**Computed effective hole mass, density, minimum optical phonon frequency and effective electron mass for a set of crystals that contain selenium**

Listed below are the effective hole mass, density, minimum optical phonon frequency and effective electron mass of 12 crystals that contain selenium, each computed at the PBE level with CP2K 2026.2.

```
crystal        structure  hole mass (mₑ)  density (g/cm³)  min. optical phonon at Γ (cm⁻¹)  electron mass (mₑ)
Ba2SeI2             Ibam           1.816             4.10                              -30                 0.3
TiZnCu2Se4         I-42m           1.305             5.05                               44                 1.1
Y2TeSe2            I-4m2           1.018             4.48                               11                 0.3
CaY2Se4           spinel           0.682             4.07                               46                 0.5
CdPbSe2            P-4m2           0.674             5.61                               33                 0.3
Li2Se       antifluorite           0.571             2.84                              274                 0.3
LiGaSe2            I-42d           0.429             4.02                               72                 0.2
Pb2SeS              P3m1           0.314             6.12                               42                 0.3
ZnCdSe2            P-4m2           0.163             5.20                             -110                 0.1
Ge3SnSe2S2          Imm2           0.140             4.86                             -128                 0.2
Pb2SeS              Pmm2           0.123             7.59                              -37                 0.1
LiPSe2                Cm           0.062             3.90                               63                 0.1
```

The density tended to be lower where the minimum optical phonon frequency was higher, with some exceptions. Compared with Ge3SnSe2S2, Pb2SeS (P3m1) had a higher minimum optical phonon frequency (42 cm⁻¹ against -128 cm⁻¹) but a higher density (6.12 g/cm³ against 4.86 g/cm³), contrary to the trend. Averaged over the 3 crystals that contain lithium, the minimum optical phonon frequency was 136 cm⁻¹, whereas the average over the rest was -14 cm⁻¹.

The table reports imaginary phonon frequencies with a negative sign. A structure with any such frequency was taken to be unstable in that form.